### Mean nearest-neighbour distance, band gap and density of crystals of three elements from calculation

The table below collects the calculated mean nearest-neighbour distance, band gap and density of 8 crystals of three elements, obtained with PW91 in ABINIT 10.8.3. Mean atomic masses are taken from the formula rather than from the calculations.

| crystal | structure | mean atomic mass (u) | mean nearest-neighbour distance (Å) | band gap (eV) | density (g/cm³) |
|---|---|---|---|---|---|
| LuAuSn | half-Heusler | 163.55 | 2.882 | 0.0 | 11.06 |
| HgZnTe2 | R3m | 130.29 | 2.730 | 0.0 | 6.55 |
| ZnHgSe2 | R3m | 105.98 | 2.540 | 0.0 | 6.53 |
| Zn2TeSe | P3m1 | 84.33 | 2.533 | 0.4 | 5.29 |
| ZnCdSe2 | R3m | 83.93 | 2.530 | 0.6 | 5.27 |
| ZnCd3O4 | P-43m | 58.33 | 2.086 | 0.0 | 6.23 |
| BaZrO3 | cubic perovskite | 55.31 | 2.289 | 3.2 | 6.08 |
| Si4GeC3 | P6_3mc | 27.63 | 1.981 | 0.0 | 3.58 |

With 2.882 Å, LuAuSn has the largest mean nearest-neighbour distance in the table, and Si4GeC3 has the smallest, at 1.981 Å. As a rule, the mean nearest-neighbour distance tends to be larger where the mean atomic mass is higher. For ZnCd3O4, the mean atomic mass of 58.33 u exceeds the 55.31 u of BaZrO3, yet its mean nearest-neighbour distance is smaller, 2.086 Å against 2.289 Å, contrary to the trend. Band gaps calculated with PW91 are usually smaller than measured ones.